# Calculated shear modulus, lattice parameter b, lattice parameter a and bulk modulus of crystals of space group Imma

Calculations with LAMMPS at the rigid-ion Morse level yielded the shear modulus, lattice parameter b, lattice parameter a and bulk modulus reported below for 8 crystals of space group Imma.

<table>
<tr><th>crystal</th><th>shear modulus (GPa)</th><th>b (Å)</th><th>a (Å)</th><th>bulk modulus (GPa)</th></tr>
<tr><td>MgAl2O4</td><td>107.9</td><td>5.70</td><td>5.597</td><td>224</td></tr>
<tr><td>MgCoGeO4</td><td>72.5</td><td>5.89</td><td>5.886</td><td>159</td></tr>
<tr><td>TiMnZnO4</td><td>68.8</td><td>5.99</td><td>6.087</td><td>142</td></tr>
<tr><td>ScZnAlO4</td><td>82.7</td><td>6.04</td><td>5.880</td><td>193</td></tr>
<tr><td>TiMnNiO4</td><td>71.8</td><td>6.08</td><td>6.014</td><td>151</td></tr>
<tr><td>Mg2SnO4</td><td>63.0</td><td>6.24</td><td>6.044</td><td>141</td></tr>
<tr><td>Mg2ZrO4</td><td>61.0</td><td>6.35</td><td>6.091</td><td>145</td></tr>
<tr><td>CaMnSnO4</td><td>31.2</td><td>6.44</td><td>6.391</td><td>116</td></tr>
</table>

The shear modulus is highest for MgAl2O4 (107.9 GPa) and lowest for CaMnSnO4 (31.2 GPa). A smaller lattice parameter a is mostly found in crystals whose shear modulus is higher. This trend does not hold for every pair, however. Of TiMnZnO4 and Mg2SnO4, TiMnZnO4 has the higher shear modulus (68.8 GPa against 63.0 GPa), yet its lattice parameter a (6.087 Å) is larger than that of Mg2SnO4 (6.044 Å). For the 3 crystals that contain manganese, the mean shear modulus amounts to 57.3 GPa, whereas the other crystals have a mean of 77.4 GPa.